# On the lattice parameter a and lattice parameter b of crystals of space group P-1 that contain oxygen

The following table gives the lattice parameter a and lattice parameter b of 11 crystals of space group P-1 that contain oxygen. Every value in it was calculated with PET-MAD-S 1.6 in UPET 0.3.1.

\begin{tabular}{lrr}
\hline
crystal & a (Å) & b (Å) \\
\hline
V2GaInO8 & 4.595 & 5.60 \\
ZrHfSiGeO8 & 4.600 & 5.48 \\
TaVO5 & 4.787 & 5.43 \\
VCdAsO6 & 4.932 & 7.09 \\
VCdBiO6 & 5.289 & 6.94 \\
LuTa4AgO12 & 5.315 & 6.98 \\
LuAgSb4O12 & 5.370 & 6.81 \\
LuAgAs4O12 & 5.554 & 6.51 \\
Al2SiO5 & 5.578 & 7.13 \\
LuV4AgO12 & 5.649 & 7.10 \\
LuNb4AgO12 & 6.021 & 7.27 \\
\hline
\end{tabular}

As a rough rule, the larger the lattice parameter a, the larger the lattice parameter b, with some exceptions. I would point to LuAgAs4O12 and VCdAsO6 as a case that goes against this. Although LuAgAs4O12 has the larger lattice parameter a (5.554 Å, compared with 4.932 Å), its lattice parameter b (6.51 Å) is smaller than that of VCdAsO6 (7.09 Å). Going down the group in the series LuV4AgO12 7.10 Å, LuNb4AgO12 7.27 Å, LuTa4AgO12 6.98 Å, the lattice parameter b does not move steadily in one direction.